### Table of maximum atomic spin moment and mean nearest-neighbour distance for crystals that contain oxygen

The values in the following table are the maximum atomic spin moment and mean nearest-neighbour distance of 16 crystals that contain oxygen. I obtained them from LDA calculations carried out in VASP.

```
crystal           structure  max. spin moment of an atom (μB)  mean nearest-neighbour distance (Å)
BaMnO3     cubic perovskite                             2.547                               2.0890
NbV3O8                 C222                             1.217                               1.9034
Al2CoO4              spinel                             2.437                               1.9030
FeO                   I-4m2                             2.286                               1.8769
NbVO4                 P-6m2                             0.120                               2.0053
V4CdHgO8              F-43m                             1.666                               2.0152
Fe2O3                  R-3c                             0.466                               1.8437
V4BeCdO8              F-43m                             0.462                               1.8688
CsLuFeO3               Imm2                             2.410                               2.0534
SrFe2PbO6            P4/mmm                             2.553                               2.0352
VO2                I4_1/amd                             0.931                               1.8849
TiGaO3                  R3c                             0.833                               1.9280
Mn2P2O7                C2/m                             4.460                               1.6311
Mn2NiAuO4              Pmmm                             3.990                               2.0215
RbMo2O6               Fd-3m                             0.295                               2.0506
NbVO4                 I-4m2                             1.551                               1.9555
```

The mean nearest-neighbour distance does not follow the maximum atomic spin moment in any clear way here.